# Results for crystals that contain arsenic: heat capacity at 300 K, linear thermal expansion coefficient at 300 K and transverse speed of sound

Below are 10 crystals that contain arsenic with their heat capacity at 300 K, linear thermal expansion coefficient at 300 K and transverse speed of sound. All values were calculated with LDA using VASP.

```
crystal,structure,isobaric heat capacity at 300 K (J/(K·mol of atoms)),linear thermal expansion at 300 K (×10⁻⁶/K),transverse speed of sound (km/s)
GaAs,zinc blende,23,5.8,2.900
InAs,zinc blende,24,4.6,2.189
BAs,zinc blende,17,3.8,4.984
Ca2AsI,R-3m,24,18.2,2.405
ScAs,rock salt,24,10.2,3.415
AlAs,zinc blende,22,3.7,3.291
B2AsN,P-4m2,15,4.7,6.088
B4AsN3,P-43m,12,3.6,7.480
Sc2AsP,P4/mmm,23,9.5,3.825
B4As3N,P-43m,16,4.2,5.426
```

There is a general tendency here: the transverse speed of sound is mostly lower where the heat capacity at 300 K is higher. ScAs doesn't follow this tendency: its heat capacity at 300 K is higher than that of GaAs (24 J/(K·mol of atoms) against 23 J/(K·mol of atoms)), yet its transverse speed of sound is higher (3.415 km/s against 2.900 km/s). Among these, B4AsN3 has the highest transverse speed of sound (7.480 km/s) and InAs has the lowest transverse speed of sound (2.189 km/s).